Calculated density, band gap and Debye temperature of crystals that contain barium

The table below lists the density, band gap and Debye temperature of 13 crystals that contain barium. I calculate all values with PBEsol in Quantum ESPRESSO.

| crystal | structure | density (g/cm³) | band gap (eV) | elastic Debye temperature (K) |
|---|---|---|---|---|
| BaFeO3 | cubic perovskite | 6.80 | 0.00 | 563 |
| BaSrTe2 | P4/mmm | 5.08 | 1.45 | 191 |
| Ba2TaGaO6 | Fm-3m | 7.98 | 4.00 | 477 |
| BaSrNiMoO6 | F-43m | 6.40 | 0.62 | 496 |
| Ba2WMoO8 | I-4 | 5.72 | 4.15 | 275 |
| BaAl4 | Fmmm | 3.56 | 0.00 | 352 |
| BaW2PbO8 | I-4 | 7.43 | 3.63 | 237 |
| Ba3Zn2Cd | P-3m1 | 5.47 | 0.00 | 176 |
| Ba2SeO | P4/mmm | 5.25 | 1.39 | 248 |
| BaMg2Si2 | I4/mmm | 3.46 | 0.00 | 395 |
| BaSr2Cl6 | P-6 | 3.78 | 4.42 | 245 |
| BaCO3 | R3m | 4.44 | 4.52 | 314 |
| BaPb3Te4 | Pm-3m | 7.38 | 0.86 | 169 |

Between the band gap and the Debye temperature, this table shows no clear relation.

The band gaps here come from PBEsol, which usually underestimates them compared with measurement.